For this comparison I took 7 crystals that contain tantalum and calculated their maximum atomic spin moments with AM05, using Quantum ESPRESSO. The structures themselves come from an earlier relaxation with PBE. I include the mean atomic mass for reference. It depends only on the formula.

| crystal | mean atomic mass (u) | max. spin moment of an atom (μB) |
|---|---|---|
| TaCoRe (P3m1) | 142.03 | 1.6 |
| TaCoMo (P3m1) | 111.94 | 1.5 |
| Ta2NbVC4 (P-6m2) | 69.22 | 0.0 |
| TaCrN2 (P-6) | 65.24 | 1.2 |
| TaVC2 (P-6m2) | 63.98 | 0.0 |
| TaCrCo (P3m1) | 97.29 | 1.5 |
| TiTaCo (P3m1) | 95.92 | 0.4 |

The maximum atomic spin moment and the mean atomic mass largely move in step: the larger the one, the higher the other, as a rule. The tendency does not hold for TaCrN2 compared with Ta2NbVC4. Although the maximum atomic spin moment of TaCrN2 is larger (1.2 μB against 0.0 μB), its mean atomic mass, 65.24 u, is lower than the 69.22 u of Ta2NbVC4. Averaging the maximum atomic spin moment gives 1.2 μB for the 4 crystals that contain cobalt and 0.4 μB for all the others.